Computed elastic constant C12 and minimum optical phonon frequency for a set of crystals of three elements

Using MACE with MACE-MPA-0, I calculated the elastic constant C12 and minimum optical phonon frequency of 13 crystals of three elements, and these are the values.

```
crystal       structure  C12 (GPa)  min. optical phonon at Γ (cm⁻¹)
BPO4                I-4      -45.3                              207
ZnPb2Se3         I4/mmm       24.5                             -112
Mg6TeS5            P3m1       39.1                               31
Sc3GaO            Pm-3m       66.0                              142
CaTaFe4           F-43m      120.3                              101
CoPtSi4            R-3m      121.8                               77
PtRhSi     half-Heusler      123.5                              202
ErNbC2             R-3m      124.4                              110
Al2Ga2Pd7         P-6m2      151.9                               22
MnFeNi2           F-43m      155.9                              182
Co4Ni3Mo          P-4m2      162.8                              134
Ni6Si2Ge          P-62m      164.7                              128
ZnNiRu2          P4/mmm      181.6                               56
```

BPO4 has the highest minimum optical phonon frequency in the table (207 cm⁻¹), and ZnPb2Se3 has the lowest minimum optical phonon frequency (-112 cm⁻¹). Knowing the elastic constant C12 of a crystal here says little about its minimum optical phonon frequency. In the table, a negative phonon frequency stands for an imaginary one. Where one appears, the structure is not stable in this form.